The lattice parameter a and band gap listed here for 11 crystals with the rock-salt structure are calculated values (PBE+D3(BJ), VASP). Unlike the other columns, the mean atomic mass is fixed by the formula alone.

```
crystal  a (Å)  band gap (eV)  mean atomic mass (u)
ZrS      5.169           0.00                  61.6
TiC      4.292           0.00                  29.9
SnS      5.759           0.66                  75.4
BaO      5.569           2.04                  76.7
TlBr     6.776           2.31                 142.1
LiH      3.866           2.90                   4.0
SrO      5.158           3.27                  51.8
NaI      6.363           3.79                  74.9
KCl      6.267           5.20                  37.3
NaCl     5.580           5.24                  29.2
LiCl     5.030           6.66                  21.2
```

A higher mean atomic mass generally goes with a larger lattice parameter a here, though not in every case. The tendency fails for BaO compared with KCl. Its mean atomic mass is higher (76.7 u against 37.3 u), but its lattice parameter a is smaller (5.569 Å against 6.267 Å). A further exception is SrO compared with NaCl. The mean atomic mass of SrO (51.8 u) is higher than that of NaCl (29.2 u), but its lattice parameter a (5.158 Å) is smaller than that of NaCl (5.580 Å).